## Crystals of two elements: formation energy, density and mean nearest-neighbour distance

For 7 crystals of two elements we computed the formation energy, density and mean nearest-neighbour distance at the PBE level in VASP 6.6.1. The results are given in the following table. We list the mean atomic mass for reference. It is taken from the formula rather than computed.

| crystal | structure | formation energy (eV/atom) | mean atomic mass (u) | density (g/cm³) | mean nearest-neighbour distance (Å) |
|---|---|---|---|---|---|
| CaPd5 | P6/mmm | -0.3644 | 95 | 8.61 | 2.754 |
| Al5Cu2 | P6_3/mmc | -0.0701 | 37 | 4.10 | 2.498 |
| MgIn3 | I4/mmm | -0.0415 | 92 | 6.02 | 3.256 |
| Fe2Pd | I4/mmm | 0.0216 | 73 | 9.11 | 2.617 |
| Ta3Ni | Cu3Au type | 0.0781 | 150 | 15.05 | 2.863 |
| Fe3Pd | P-6m2 | 0.1386 | 68 | 8.73 | 2.607 |
| Pt4C | Pm-3m | 0.4550 | 158 | 18.23 | 2.254 |

Looking at the formation energy, Pt4C comes out on top with 0.4550 eV/atom, and CaPd5 comes last with -0.3644 eV/atom. The density and the formation energy mostly move together here. A crystal with a higher density usually also has a higher formation energy. The trend does not hold for CaPd5 and Al5Cu2. The density is 8.61 g/cm³ for CaPd5 and 4.10 g/cm³ for Al5Cu2, while the formation energy is -0.3644 eV/atom for CaPd5, which is lower than the -0.0701 eV/atom of Al5Cu2. With densities of 8.61 g/cm³ and 8.73 g/cm³, CaPd5 and Fe3Pd are almost level, but the formation energy separates them clearly: -0.3644 eV/atom against 0.1386 eV/atom.